# Crystals of three elements compared by minimum direct gaps

The minimum direct gaps of 9 crystals of three elements were calculated with GPAW 26.7.0 at the PW91 level and are collected in the table. The geometries used here come from an earlier relaxation with r2SCAN. Note on the columns: the mean atomic mass is taken from the formula, not calculated.

\begin{tabular}{lrr}
\hline
crystal & minimum direct gap (eV) & mean atomic mass (u) \\
\hline
NaAu3S2 (C2/m) & 1.217 & 113 \\
Ag3AsSe3 (R3c) & 1.201 & 91 \\
MgGeAs2 (Pna2\_1) & 0.740 & 62 \\
Y3In4N7 (C2/m) & 1.271 & 59 \\
WMoO6 (Cmmm) & 0.255 & 47 \\
Ge2SnO6 (C2) & 2.842 & 40 \\
K2NiF6 (Fm-3m) & 1.833 & 28 \\
K2SiF6 (Fm-3m) & 7.759 & 24 \\
Si5GeN8 (Pm) & 4.302 & 23 \\
\hline
\end{tabular}

The minimum direct gap ranges from 0.255 eV for WMoO6 to 7.759 eV for K2SiF6. In most cases a crystal with a larger minimum direct gap has a lower mean atomic mass. Not every pair fits. NaAu3S2 has a minimum direct gap of 1.217 eV and WMoO6 one of 0.255 eV, yet the mean atomic mass of NaAu3S2 (113 u) is higher than that of WMoO6 (47 u).